## Comparing surface energy, electron affinity and band gap across films that contain tellurium

For 8 films that contain tellurium, we compute the surface energy, electron affinity and band gap with PBEsol, using VASP, and collect the results in the table below.

\begin{tabular}{lrrrrr}
\hline
crystal & crystal structure & film & surface energy (J/m²) & electron affinity (eV) & band gap (eV) \\
\hline
ZnCd2Te3(010) & Imm2 & 20.2 Å & 0.284 & 4.0 & 1.11 \\
CdPb3Te4(11-20) & R-3m & 4.5 Å & 0.218 & 3.8 & 1.12 \\
MgCd2Te2Se(11-20) & P3m1 & 6.7 Å & 0.333 & 3.7 & 1.80 \\
Bi3SbTe5Se(010) & Cm & 4.3 Å & 0.294 & 3.6 & 1.19 \\
Mg2Zn3Te5(010) & R3m & 6.6 Å & 0.335 & 3.5 & 1.94 \\
Zn4HgTe2Se3(11-20) & R3m & 4.2 Å & 0.210 & 3.4 & 2.11 \\
YInTeSe(11-20) & R3m & 4.2 Å & 0.448 & 3.4 & 1.65 \\
Li2Te(110) & antifluorite & 11.5 Å & 0.380 & 2.6 & 2.53 \\
\hline
\end{tabular}

As a rule, the table shows a smaller electron affinity for crystals whose band gap is larger. Compared with YInTeSe(11-20), Mg2Zn3Te5(010) goes against the trend. It has a larger band gap, 1.94 eV instead of 1.65 eV, and still its electron affinity of 3.5 eV is larger than the 3.4 eV of YInTeSe(11-20). The largest band gap we find is that of Li2Te(110), 2.53 eV, and the smallest band gap is that of ZnCd2Te3(010), 1.11 eV. Taking the 3 crystals that contain cadmium as one group, we obtain a mean band gap of 1.34 eV. The other crystals give 1.88 eV.